Electron affinity, minimum direct gap and ionisation energy for a set of films with (110) faces

For 8 films with (110) faces, the electron affinity, minimum direct gap and ionisation energy were calculated with LDA using PySCF 2.15.1. The results are collected in the following table. The crystal structures were relaxed beforehand with r2SCAN.

| crystal | crystal structure | film | electron affinity (eV) | minimum direct gap (eV) | ionisation energy (eV) |
|---|---|---|---|---|---|
| GeO2(110) | I-42d | 7.2 Å | 5.9 | 2.324 | 8.201 |
| HfSnS4(110) | Imma | 7.7 Å | 5.7 | 0.779 | 6.423 |
| Cd3SeS2(110) | Cmc2_1 | 18.8 Å | 4.9 | 1.113 | 5.991 |
| CdSe(110) | zinc blende | 8.8 Å | 4.6 | 1.270 | 5.896 |
| HgSe(110) | zinc blende | 4.3 Å | 4.3 | 1.188 | 5.493 |
| TlI(110) | CsCl type | 14.9 Å | 4.1 | 1.797 | 5.672 |
| Pb7SeS6(110) | C2/m | 8.3 Å | 3.9 | 1.114 | 5.014 |
| SrH2(110) | fluorite | 8.3 Å | 2.3 | 1.305 | 3.589 |

On the whole, the electron affinity is larger where the ionisation energy is higher, though the tendency is not strict. Comparing TlI(110) with HgSe(110) gives a counterexample. The ionisation energy is higher for TlI(110) (5.672 eV against 5.493 eV), while the electron affinity is smaller (4.1 eV against 4.3 eV). The largest electron affinity in the table belongs to GeO2(110), at 5.9 eV. The smallest belongs to SrH2(110), at 2.3 eV.